Calculated values of elastic constant C12, shear modulus and formation energy for 7 crystals that contain tungsten follow. Method: SevenNet-l3i5, program: SevenNet 0.13.0.

```
crystal	structure	C12 (GPa)	shear modulus (GPa)	formation energy (eV/atom)
Co3WSi4	R3	165.2	64	-0.4646
NbAlW2	Heusler	256.7	70	-0.0144
TiAlCo8W2	P3m1	168.8	59	-0.2046
CoPt2W2Si4	P3m1	155.0	25	-0.1392
PtW3	Cu3Au type	284.5	65	-0.0309
CrAl10W	P312	96.9	38	-0.1694
WMoC	R3m	180.3	77	-0.0518
```

The formation energy is highest for NbAlW2 at −0.0144 eV/atom and lowest for Co3WSi4 at −0.4646 eV/atom. Where the formation energy is higher, the elastic constant C12 is usually higher too. CoPt2W2Si4 and TiAlCo8W2 go against this: CoPt2W2Si4 has the higher formation energy (−0.1392 eV/atom against −0.2046 eV/atom), yet its elastic constant C12 is lower, 155.0 GPa against 168.8 GPa. The 3 crystals that contain cobalt have a mean formation energy of −0.2695 eV/atom, the others one of −0.0666 eV/atom.